# Crystals that contain scandium: Poisson's ratio, formation energy and shear modulus

The Poisson's ratio, formation energy and shear modulus of 13 crystals that contain scandium follow. They were calculated with UPET, using PET-OMat-S.

| crystal | structure | Poisson's ratio | formation energy (eV/atom) | shear modulus (GPa) |
|---|---|---|---|---|
| ScTiN2 | P-3m1 | 0.2097 | −1.8678 | 163.8 |
| Sc7V | P-6m2 | 0.3358 | 0.1168 | 20.4 |
| Sc3Al2InN6 | C2 | 0.2386 | −1.2550 | 127.2 |
| ScFeRh | Imma | 0.2824 | −0.5228 | 55.7 |
| Sc5VN6 | P-3m1 | 0.1882 | −1.8053 | 156.8 |
| ScVSi4 | F222 | 0.2098 | −0.3520 | 87.0 |
| Sc2AlGaN4 | P-1 | 0.2317 | −1.2300 | 130.1 |
| YSc3Pt4Bi4 | P-43m | 0.2805 | −0.9225 | 44.8 |
| Sc2Ga3InN6 | P31m | 0.3060 | −0.7501 | 62.5 |
| Y3Sc3FeSbP | Pm | 0.2660 | −0.6432 | 36.2 |
| Y2ScAlN4 | R-3m | 0.2618 | −1.5552 | 97.6 |
| Sc2TiRu3 | P-3m1 | 0.3264 | −0.5873 | 62.8 |
| YSc8AlN10 | Cmmm | 0.1964 | −1.8005 | 144.9 |

The highest formation energy belongs to Sc7V, at 0.1168 eV/atom. The lowest formation energy belongs to ScTiN2, at −1.8678 eV/atom. In most cases a higher shear modulus goes with a lower formation energy. This is a tendency, not a law. Compare ScVSi4 and YSc3Pt4Bi4. The shear modulus of ScVSi4 is higher: 87.0 GPa against 44.8 GPa. But its formation energy is higher: −0.3520 eV/atom against −0.9225 eV/atom. For the 7 crystals that contain nitrogen, the formation energy averages −1.4663 eV/atom. The remaining crystals average −0.4852 eV/atom.